For 20 crystals that contain chlorine, we calculated the band gaps with r2SCAN in VASP 6.6.1, and the results are listed in the table. Keep in mind that the structures were not relaxed with the same method: the relaxation was done with PBEsol. Do not confuse the mean atomic mass with the calculated values. It is taken from the formula.

| crystal | mean atomic mass (u) | band gap (eV) |
|---|---|---|
| Ca2CuCl2O2 (I4/mmm) | 35.23 | 0.000 |
| LiAg2Cl6 (P321) | 48.38 | 0.000 |
| AlCuCl4 (P-42c) | 38.72 | 3.117 |
| K3AgCl4 (Pm-3m) | 45.87 | 2.443 |
| CsPbCl3 (cubic perovskite) | 89.29 | 2.323 |
| Cd2PCl (P3m1) | 72.81 | 0.000 |
| Ba2CuClO2 (R-3m) | 67.61 | 2.619 |
| Cu2AuCl3 (P-3m1) | 71.74 | 0.000 |
| GdCl3 (P6_3/m) | 65.90 | 3.482 |
| Cs2Sn2BrCl5 (Cmmm) | 76.04 | 0.706 |
| Cd2AsCl (P3m1) | 83.80 | 0.000 |
| CsK3Pd2Cl8 (Fmmm) | 53.33 | 1.906 |
| Sr2Cu3Cl2O4 (I4/mmm) | 45.52 | 0.000 |
| NaCl (rock salt) | 29.22 | 5.991 |
| Sn2NClF4 (Pmmm) | 45.36 | 0.000 |
| ZrVCl6 (Fm-3m) | 44.36 | 1.052 |
| Ag5S4NCl2 (Amm2) | 62.71 | 0.747 |
| InBSCl4 (F-43m) | 42.78 | 0.000 |
| KAgWCl6 (F-43m) | 60.39 | 0.000 |
| K4TaInCl12 (R-3m) | 48.75 | 2.006 |

The band gap and the mean atomic mass of these crystals do not follow each other in any clear way.